### Table of minimum direct gaps for crystals that contain cadmium

For 9 crystals that contain cadmium, the minimum direct gaps were calculated with WC in GPAW. The results follow. Relaxation of the structures was done separately, with HSE06, before the present calculations. Unlike the other columns, the mean atomic mass requires no calculation, only the formula.

| crystal | structure | mean atomic mass (u) | minimum direct gap (eV) |
|---|---|---|---|
| Mg5CdS6 | C2/m | 35.52 | 2.0 |
| CdSe | zinc blende | 95.69 | 0.4 |
| Cd6SeS5 | P-62m | 76.14 | 0.3 |
| ZnCdSi2As4 | I-4 | 66.71 | 0.7 |
| CdSn5S6 | C2/m | 74.86 | 0.4 |
| CdTiO3 | I4/mcm | 41.65 | 1.8 |
| Mg2ZnCdSe4 | I-42m | 67.79 | 1.5 |
| CdPb5S6 | C2/m | 111.73 | 0.9 |
| Cd2SiSnP4 | I-4 | 61.94 | 1.1 |

Mg5CdS6 shows the largest minimum direct gap of the set, 2.0 eV, and Cd6SeS5 the smallest, 0.3 eV. Where the minimum direct gap is larger, the mean atomic mass is mostly lower. The trend does not hold for CdPb5S6 against CdSn5S6. Although CdPb5S6 has a larger minimum direct gap, 0.9 eV compared with 0.4 eV, its mean atomic mass of 111.73 u is higher than the 74.86 u of CdSn5S6.